## Computed values: change in volume per atom and substitution energy of nickel-doped crystals that contain iridium

Below are the change in volume per atom and substitution energy of 12 nickel-doped crystals that contain iridium. We calculated them with MACE-MPA-0, using MACE 0.3.16.

| crystal | crystal structure | defect | change in volume (%) | substitution energy (eV) |
|---|---|---|---|---|
| Al4RhIr | I4/mmm | Ni-doped, cell of 24 atoms | -0.977 | 0.9 |
| IrMo3 | Pm-3n | Ni-doped, cell of 32 atoms | -0.515 | 0.7 |
| Ti3Ir | Pm-3n | Ni-doped, cell of 32 atoms | -0.291 | 1.5 |
| PdIr2 | I4/mmm | Ni-doped, −0.8% biaxial strain in the (001) plane, cell of 27 atoms | -0.512 | -0.2 |
| PdIrGe | P4/nmm | Ni-doped, cell of 24 atoms | -1.005 | 0.6 |
| AlCu6Ir | P4/mmm | Ni-doped, cell of 32 atoms | -0.817 | -0.3 |
| PtIrMo6 | Pm-3 | Ni-doped, cell of 32 atoms | -0.973 | 0.7 |
| IrRuSi2 | P4/mmm | Ni-doped, cell of 32 atoms | -0.670 | 0.4 |
| Al4CuIr | I422 | Ni-doped, cell of 24 atoms | -1.352 | 0.8 |
| SrIr2 | cubic Laves | Ni-doped, cell of 24 atoms | -0.660 | 0.1 |
| Al3Ir | Cu3Au type | Ni-doped, cell of 32 atoms | -0.485 | 0.9 |
| Al4CoCu2Ir | Cmm2 | Ni-doped, cell of 32 atoms | 0.193 | -0.1 |

Of all the crystals here, Ni-doped Al4CoCu2Ir has the largest change in volume per atom: 0.193 %. At the other end sits Ni-doped Al4CuIr, with -1.352 %. Knowing the substitution energy of a crystal here does not help to guess its change in volume per atom. The defect energies are for neutral defects. Atoms added or removed come from, or go to, the pure elements.